Calculated elastic constant C11, longitudinal speed of sound and density for 12 crystals that contain palladium are tabulated here. Method: PET-OMat-S, program: UPET 0.3.1.

```
crystal	structure	C11 (GPa)	longitudinal speed of sound (km/s)	density (g/cm³)
NiPd3PtSi5	P4mm	178.8	4.6	8.60
CoPd2Si6	P-3m1	197.4	5.9	5.41
NiPd	P4/mmm	266.7	5.0	10.41
Fe3PdPt3	R3	282.5	4.3	14.27
Pd3Pt5	I4/mmm	296.1	4.0	17.41
Fe2CoPd	R-3m	228.4	4.9	9.11
Co3Pd3Pt2	P4mm	235.0	4.5	13.28
YAl3NiPd	P6_3/mmc	177.3	6.0	5.49
Ni2PdPt	I4/mmm	272.8	4.8	13.14
FePdPt	P3m1	282.8	4.4	13.65
MnFe2Ni5Pd4	P4mm	197.8	4.9	9.59
FeCo3Ni3Pd	P4mm	240.3	5.6	9.27
```

The longitudinal speed of sound spans 4.0 km/s (Pd3Pt5) to 6.0 km/s (YAl3NiPd). The longitudinal speed of sound tends to fall as the density rises, with some exceptions. NiPd and NiPd3PtSi5 run against this: NiPd has the higher density (10.41 g/cm³ against 8.60 g/cm³), yet its longitudinal speed of sound is higher, 5.0 km/s against 4.6 km/s. The 6 crystals that contain platinum have a mean longitudinal speed of sound of 4.4 km/s. The others average 5.4 km/s.